Table of minimum direct gap, ionisation energy and electron affinity for films with (11-20) faces

The table lists the minimum direct gap, ionisation energy and electron affinity of 11 films with (11-20) faces, calculated with PBE in PySCF. All structures were first relaxed using PBEsol.

```
crystal,crystal structure,film,minimum direct gap (eV),ionisation energy (eV),electron affinity (eV)
HgCdSe2(11-20),P3m1,6.5 Å,1.54,5.6,4.05
SnPbSe2(11-20),R-3m,4.3 Å,1.36,4.6,3.38
Pb2TeS(11-20),R-3m,8.7 Å,1.16,4.7,3.58
Cd2PCl(11-20),P3m1,8.6 Å,0.99,5.3,4.33
AlGaPN(11-20),P3m1,3.5 Å,2.51,5.6,3.11
Cd2TeS(11-20),–,"8 Å, Te at the surface",2.02,5.6,3.56
AlIn4AsP4(11-20),R3m,8.3 Å,1.47,5.4,4.02
HgSe(11-20),wurtzite,4.3 Å,1.48,5.4,3.96
K2BrCl(11-20),R-3m,4.5 Å,4.32,5.9,1.55
Sn2TeSe(11-20),R-3m,8.7 Å,0.65,4.5,3.94
Sn2TeS(11-20),R-3m,8.5 Å,0.75,4.5,3.83
```

Where the minimum direct gap is larger, the ionisation energy is mostly higher too. The tendency does not hold for SnPbSe2(11-20) and Cd2PCl(11-20). Although SnPbSe2(11-20) has the larger minimum direct gap of the two (1.36 eV, 0.99 eV), its ionisation energy of 4.6 eV is lower than the 5.3 eV of Cd2PCl(11-20). K2BrCl(11-20) has the largest minimum direct gap in the table (4.32 eV) and Sn2TeSe(11-20) the smallest (0.65 eV).